For 6 films with (010) faces, the minimum direct gap and electron affinity were calculated with AM05 using SIESTA 5.4.2, and the values are given below. The structures used here had been relaxed beforehand with PBE.

\begin{tabular}{lrrrr}
\hline
crystal & crystal structure & film & minimum direct gap (eV) & electron affinity (eV) \\
\hline
NaAlO2(010) & Pna2\_1 & 3.5 Å & 2.737 & 2.502 \\
Ba2LaNbO6(010) & C2/m & 9.2 Å & 2.349 & 2.408 \\
Ga3AlAs4(010) & Cm & 8.2 Å & 1.427 & 3.793 \\
GaInAsP(010) & Pmc2\_1 & 7.2 Å & 1.338 & 3.652 \\
Li2PdO2(010) & Immm & 7.6 Å & 1.083 & 3.337 \\
Ga3SbAs2(010) & Imm2 & 12.5 Å & 0.640 & 3.864 \\
\hline
\end{tabular}

For NaAlO2(010) a minimum direct gap of 2.737 eV was obtained, the largest in the set, and for Ga3SbAs2(010) one of 0.640 eV, the smallest. A tendency is seen for the electron affinity to fall as the minimum direct gap rises: a larger minimum direct gap mostly goes with a smaller electron affinity. Against the trend, a larger minimum direct gap is found for Ga3AlAs4(010) than for Li2PdO2(010) (1.427 eV and 1.083 eV), whereas the electron affinity of Ga3AlAs4(010) is larger: 3.793 eV, compared with 3.337 eV. A mean minimum direct gap of 2.056 eV is found for the 3 crystals that contain oxygen, compared with 1.135 eV for the rest.